## Calculated distance to the site's neighbours and change in volume per atom of point defects in crystals that contain molybdenum

The following table contains calculated distance to the site's neighbours and change in volume per atom for 16 point defects in crystals that contain molybdenum. All calculations used LDA and were run in SIESTA 5.4.2.

```
crystal     crystal structure                                            defect  mean distance to neighbours (Å)  change in volume (%)
ZrMo2             cubic Laves                                            25% Hf                           3.1331                 −0.52
GaMo2C               P6_3/mmc  25% Sn, +1.2% biaxial strain in the (0001) plane                           2.9857                  1.77
MoTeS                      Cm                                          12.5% Bi                           2.9312                  3.83
Mo4Te7Se                   Pm                                          12.5% Al                           2.8440                  0.54
WMoTe4                 P2_1/m                                          6.25% Sb                           2.8034                 −0.73
ReMo3Se4S4                 Pm                                          12.5% Br                           2.7975                  3.36
TaMoS4                  P-6m2  25% As, −1.2% biaxial strain in the (0001) plane                           2.7691                  5.12
ReMo3                  P4/mmm                                          16.7% Ta                           2.7012                  1.29
MoSe2                P6_3/mmc                                          12.5% Au                           2.6727                  1.81
BaMoO4                 I4_1/a                        Na-doped, cell of 24 atoms                           2.6022                 −4.04
KMo3S3                 P6_3/m                                           8.33% W                           2.5989                  0.12
Mo2TeSe2S                P3m1                                            25% As                           2.5530                 −1.25
VMo3N4                  P-3m1     25% F, −1% biaxial strain in the (0001) plane                           2.5015                 13.09
TaMoSe2S2                P3m1                         P-doped, cell of 24 atoms                           2.4213                 −0.04
ZrMoS4                  P-6m2                        Ti-doped, cell of 24 atoms                           2.4104                 −1.93
WMoO6                    P4mm                                           8.33% N                           1.8130                  0.91
```

No clear relation between the distance to the site's neighbours and the change in volume per atom is apparent in this table. ZrMo2 with 25% Hf shows the largest distance to the site's neighbours of all entries, 3.1331 Å. At the other end of the range lies WMoO6 with 8.33% N, with 1.8130 Å.